Selected crystals that contain scandium and their calculated maximum zone-centre phonon frequency without LO shift, elastic constant C33 and elastic constant C44

The table below lists the maximum zone-centre phonon frequency without LO shift, elastic constant C33 and elastic constant C44 of 7 crystals that contain scandium. All values were calculated with r2SCAN+D3(BJ) in the unnamed plane-wave code.

| crystal | max. phonon at Γ, no LO shift (cm⁻¹) | C33 (GPa) | C44 (GPa) |
|---|---|---|---|
| YSc2AlN4 (I4/mmm) | 562.1 | 457.2 | 157 |
| YScAlN3 (P3m1) | 689.0 | 457.2 | 132 |
| YSc2GaN4 (I4/mmm) | 542.2 | 406.0 | 139 |
| YScGaN3 (P3m1) | 639.1 | 403.7 | 90 |
| ScInCu2O4 (P-3m1) | 746.4 | 383.3 | 19 |
| YSc2InN4 (I4/mmm) | 553.3 | 354.1 | 137 |
| Sc3In2N5 (I4/mmm) | 646.7 | 351.0 | 153 |

In the series YSc2AlN4 457.2 GPa, YSc2GaN4 406.0 GPa, YSc2InN4 354.1 GPa, a single element is replaced by the next one down its group of the periodic table, and the elastic constant C33 falls at each step. No evident connection between the elastic constant C44 and the elastic constant C33 can be discerned in these data. The 3 crystals that contain indium have a mean elastic constant C33 of 362.8 GPa, while the remaining crystals have a mean of 431.0 GPa.